Calculations with r2SCAN in VASP 6.6.1 were carried out for 10 crystals with the cubic perovskite structure that contain oxygen, and the resulting lattice parameter a and effective electron mass are tabulated below.

\begin{tabular}{lrr}
\hline
crystal & a (Å) & electron mass (mₑ) \\
\hline
SrSiO3 & 3.662 & 0.3 \\
CaTiO3 & 3.858 & 0.6 \\
LuYO3 & 4.182 & 0.6 \\
YBO3 & 3.462 & 0.5 \\
LuGaO3 & 3.781 & 0.5 \\
CaZrO3 & 4.115 & 0.5 \\
ScAlO3 & 3.610 & 0.6 \\
AlBiO3 & 3.757 & 0.2 \\
CaHfO3 & 4.068 & 0.5 \\
CaSnO3 & 4.020 & 0.2 \\
\hline
\end{tabular}

The largest lattice parameter a in the table is found for LuYO3, at 4.182 Å, and the smallest lattice parameter a for YBO3, at 3.462 Å. For the crystals listed here, the effective electron mass cannot be predicted from the lattice parameter a in any clear way. The crystals LuGaO3 and AlBiO3 have nearly the same lattice parameter a (3.781 Å and 3.757 Å), yet their values of effective electron mass differ clearly: 0.5 mₑ against 0.2 mₑ.